### Results for films that contain molybdenum, net spin moment per atom and density of states near the Fermi level

Here are calculated values for 10 films that contain molybdenum, covering net spin moment per atom and density of states near the Fermi level, obtained with r2SCAN using the unnamed plane-wave code. The crystal structures were relaxed beforehand with PBEsol.

```
crystal           crystal structure                     film  net moment per atom (μB)  DOS within 0.2 eV of the Fermi level (states/eV per atom)
MgMnMo2N4(11-20)              P-3m1                    7.1 Å                     0.339                                                       0.39
CrW2MoN4(010)                    Cm                    4.2 Å                     0.234                                                       0.32
GaMo4Se8(001)                 F-43m                   15.2 Å                     0.071                                                       0.26
Co2NiMo2(110)                I4/mmm                    7.4 Å                     0.747                                                       0.93
Mn2CrMoAs4(010)                   –  12 Å, Mo at the surface                     0.940                                                       0.60
TaWMo3C5(010)                     –  14 Å, Ta at the surface                     0.098                                                       0.21
FeOsMoB4(001)                     –  12 Å, Os at the surface                     0.102                                                       0.37
VWMo3C5(010)                      –   14 Å, V at the surface                     0.106                                                       0.23
FeMoSi2(001)                   P2_1                    4.7 Å                     0.788                                                       0.77
Fe2MoB4(001)                   Immm                    6.2 Å                     0.582                                                       0.31
```

The net spin moment per atom spans from 0.071 μB for GaMo4Se8(001) up to 0.940 μB for Mn2CrMoAs4(010). As a rough rule in this table, the density of states near the Fermi level is higher for crystals whose net spin moment per atom is larger, although not every pair follows it. The trend breaks for Mn2CrMoAs4(010) relative to Co2NiMo2(110), where a larger net spin moment per atom (0.940 μB rather than 0.747 μB) comes with a density of states near the Fermi level that is lower, namely 0.60 states/eV per atom rather than 0.93 states/eV per atom. A further case that does not fit is Fe2MoB4(001) compared with FeOsMoB4(001): even with the larger net spin moment per atom of the two, 0.582 μB against 0.102 μB, Fe2MoB4(001) shows a lower density of states near the Fermi level of 0.31 states/eV per atom, while FeOsMoB4(001) sits at 0.37 states/eV per atom. The 3 crystals that contain tungsten have a mean net spin moment per atom of 0.146 μB, against 0.510 μB for the rest.